# Substitution energy, distance to the site's neighbours and change in volume per atom across magnesium-doped crystals, as calculated

Unnamed-code calculations at the HSE06 level supplied the substitution energy, distance to the site's neighbours and change in volume per atom of the 8 magnesium-doped crystals collected here.

```
crystal   crystal structure                      defect  substitution energy (eV)  mean distance to neighbours (Å)  change in volume (%)
CoSi2              fluorite  Mg-doped, cell of 24 atoms                      1.64                            2.411                   2.2
LiO                P6_3/mmc  Mg-doped, cell of 32 atoms                      1.14                            1.994                   2.9
Sc2C              CdI2 type  Mg-doped, cell of 27 atoms                      1.04                            2.339                  -0.3
Mn2Al                I4/mmm  Mg-doped, cell of 27 atoms                     -0.07                            2.504                   2.9
In2SnBi2               C2/m  Mg-doped, cell of 30 atoms                     -0.19                            3.069                  -0.1
ZrAg5                P4/mmm  Mg-doped, cell of 24 atoms                     -0.25                            3.009                   0.4
PbTe              rock salt  Mg-doped, cell of 32 atoms                     -0.73                            3.094                  -1.4
InRh              CsCl type  Mg-doped, cell of 32 atoms                     -0.80                            2.775                  -0.6
```

As a rule, though not without exceptions, the change in volume per atom is larger where the substitution energy is higher. One pair that goes against it is Mg-doped Sc2C and Mg-doped ZrAg5. Although Mg-doped Sc2C has the higher substitution energy, 1.04 eV compared with -0.25 eV, its change in volume per atom of -0.3 % is smaller than the 0.4 % of Mg-doped ZrAg5. The defects are neutral, and their energies refer to atoms exchanged with the pure elements.